Listed here are 7 crystals of space group Cm that contain phosphorus together with their lattice parameter b and lattice parameter c, each obtained from a PBEsol calculation in the unnamed code.

| crystal | b (Å) | c (Å) |
|---|---|---|
| In2BAsP2 | 3.779 | 5.6405 |
| AlIn2AsP2 | 4.096 | 5.8027 |
| GaIn2AsP2 | 4.085 | 5.8139 |
| Ga2AsP | 3.923 | 6.7938 |
| In6Sb3PN2 | 4.109 | 7.2020 |
| In6Sb3As2P | 4.431 | 7.6825 |
| In6Bi2Sb3P | 4.580 | 7.9214 |

On the whole, the lattice parameter c follows the lattice parameter b. Where the lattice parameter b is larger, the lattice parameter c is usually larger too. Compare AlIn2AsP2 with Ga2AsP. The former has the larger lattice parameter b, 4.096 Å against 3.923 Å, but its lattice parameter c is smaller, 5.8027 Å against 6.7938 Å. It should be kept in mind that calculations like these cannot tell whether all of the crystals are realisable, and some have never been made.